**Calculated electronic permittivity, minimum direct gap and density for crystals that contain potassium**

For 13 crystals that contain potassium, the table gives electronic permittivity, minimum direct gap and density. Everything in it was computed with r2SCAN+D3(BJ)-ATM in the unnamed code.

```
crystal            structure  electronic relative permittivity  minimum direct gap (eV)  density (g/cm³)
KF                 rock salt                             1.944                     6.99              2.6
K3TaO8                 I-42m                             2.630                     4.15              4.0
K2Al2Sb2O7             P-3m1                             3.042                     4.03              3.7
K2S3                  Cmc2_1                             3.841                     1.65              2.2
CsKNb2O6                 R3m                             4.655                     3.20              5.4
RbKNb2O6                 R3m                             4.846                     2.84              5.1
KNaNb2O6                 R3m                             4.867                     2.73              4.5
KTaO3       cubic perovskite                             4.901                     3.28              7.0
KNbO3                    R3m                             4.932                     3.60              4.6
KNbO3                   P4mm                             5.127                     2.90              4.6
K2TaNbO6               Fm-3m                             5.296                     2.26              5.9
K5CuSb2                 R-3m                             5.734                     1.53              3.0
KLaZnH6                 P3m1                             5.954                     2.07              4.2
```

KLaZnH6 has the highest electronic permittivity in the table (5.954), and KF has the lowest electronic permittivity (1.944). There is a general tendency for the electronic permittivity to be lower where the minimum direct gap is larger, with some exceptions. A case that breaks the pattern is KNbO3 (R3m). Its minimum direct gap is larger than that of K2S3 (3.60 eV vs. 1.65 eV), and still its electronic permittivity is higher, 4.932 against 3.841 for K2S3.